The shear modulus and mean nearest-neighbour distance of crystals that contain copper

Calculations with EAM in LAMMPS 22 Jul 2025 give the shear modulus and mean nearest-neighbour distance of the 11 crystals that contain copper listed in the table below.

| crystal | structure | shear modulus (GPa) | mean nearest-neighbour distance (Å) |
|---|---|---|---|
| Ni2Cu7 | P-31m | 56 | 2.53 |
| CoNi2Cu | C2/m | 76 | 2.50 |
| TaCu2 | P6/mmm | 53 | 2.51 |
| Ta7Cu6 | R-3m | 30 | 2.60 |
| ZrCu6Mo | Pmm2 | 36 | 2.55 |
| Cu2AgPt | P2/m | 42 | 2.65 |
| Co6CuPd | Pmm2 | 56 | 2.50 |
| Cu4Ag5 | I4/mmm | 35 | 2.67 |
| Co2NiCu2 | Imm2 | 68 | 2.50 |
| CoCuAu2Pd2 | Pm | 44 | 2.66 |
| CoCu3 | Pmm2 | 53 | 2.53 |

Crystals with a larger mean nearest-neighbour distance tend to have a lower shear modulus, though the rule is not without exceptions. Compare CoCuAu2Pd2 with Ta7Cu6. The mean nearest-neighbour distance is 2.66 Å for CoCuAu2Pd2 and 2.60 Å for Ta7Cu6, so that of CoCuAu2Pd2 is larger. Even so, the shear modulus of CoCuAu2Pd2, 44 GPa, is higher than that of Ta7Cu6, 30 GPa.